Using PBE+U within VASP, we calculated the volume per atom, net spin moment per atom and band gap on the k-point mesh of 10 crystals that contain nickel. The results are collected in the table. Gaps under 0.1 eV are given as zero. The mean atomic mass requires no calculation and is obtained from the chemical formula.

```
crystal      structure  volume per atom (Å³)  net moment per atom (μB)  mean atomic mass (u)  gap on the k-point mesh (eV)
Ni2B2O5            P-1                  9.62                       0.2                  24.3                           4.0
Na2InNiF7         Imma                 13.95                       0.0                  32.0                           3.9
CsNiSnF7          Cmcm                 15.54                       0.2                  44.3                           3.6
Y2Ni2O5           Pbam                 11.53                       0.0                  41.7                           2.8
K2MnNiF8        P2_1/c                 14.94                       0.4                  28.7                           1.4
SrMn3NiO8         R-3m                 13.81                       0.8                  33.8                           1.2
NiAuF3             R-3                 14.13                       0.4                  62.5                           0.2
SrMn4Ni3O12       Im-3                 10.14                       0.9                  33.8                           0.0
YCo2NiO6          Cmcm                 11.53                       0.5                  36.1                           0.0
GdIn6Ni3          Pmmn                 20.05                       0.7                 102.2                           0.0
```

Separating the 3 crystals that contain manganese from the rest gives mean net spin moment per atom values of 0.7 μB and 0.3 μB, respectively. In general, the band gap on the k-point mesh is smaller where the net spin moment per atom is larger, although the relation is not strict. This tendency is not without exceptions. Although Ni2B2O5 has the larger net spin moment per atom (0.2 μB against 0.0 μB for Y2Ni2O5), its band gap on the k-point mesh of 4.0 eV is larger than that of Y2Ni2O5, 2.8 eV.